**Computed change in volume per atom, maximum atomic spin moment, maximum gap near the Fermi level and distance to the site's neighbours of point defects in crystals that contain aluminium**

The change in volume per atom, maximum atomic spin moment, maximum gap near the Fermi level and distance to the site's neighbours shown in the table for 9 point defects in crystals that contain aluminium are not measured but computed, using PBE as implemented in VASP 6.6.1.

```
crystal     crystal structure                      defect  change in volume (%)  max. spin moment of an atom (μB)  max. gap near the Fermi level (eV)  mean distance to neighbours (Å)
ScAl2Ga3N6               P31m                    11.1% Pb                  3.23                              0.14                                 1.4                            2.292
ScAlO3                    R3c  Cd-doped, cell of 40 atoms                  4.97                              0.08                                 4.3                            2.231
La2YAlO6                  R-3                     16.7% N                  1.79                              0.51                                 2.7                            2.025
YScAl4N6                   Cm                     16.7% C                  2.27                              0.33                                 1.3                            2.002
GaAlN2                   P3m1  Mn-doped, cell of 32 atoms                  0.79                              3.50                                 1.2                            1.984
Al2GaN3                    R3  Fe-doped, cell of 48 atoms                  0.06                              3.74                                 1.2                            1.973
VAlO4                  P6_3mc  Zn-doped, cell of 36 atoms                  2.44                              0.06                                 3.2                            1.931
AlBO3                    R-3c  Pb-doped, cell of 40 atoms                  7.10                              0.31                                 4.1                            2.285
Al2GaInP4               P-42m  Pb-doped, cell of 32 atoms                  1.27                              0.10                                 0.9                            2.689
```

The maximum gap near the Fermi level ranges from 0.9 eV for Pb-doped Al2GaInP4 up to 4.3 eV for Cd-doped ScAlO3, so these two crystals mark the smallest and the largest maximum gap near the Fermi level in the table. Crystals with a larger change in volume per atom tend to have a larger maximum gap near the Fermi level as well, although this is a tendency rather than a strict rule. A counterexample is provided by Pb-doped Al2GaInP4, whose change in volume per atom of 1.27 % is larger than the 0.06 % of Fe-doped Al2GaN3, while its maximum gap near the Fermi level (0.9 eV) is nevertheless smaller than the 1.2 eV of Fe-doped Al2GaN3. Among the crystals in the table, 4 contain oxygen. Their mean maximum gap near the Fermi level is 3.6 eV, whereas the mean for the others is 1.2 eV.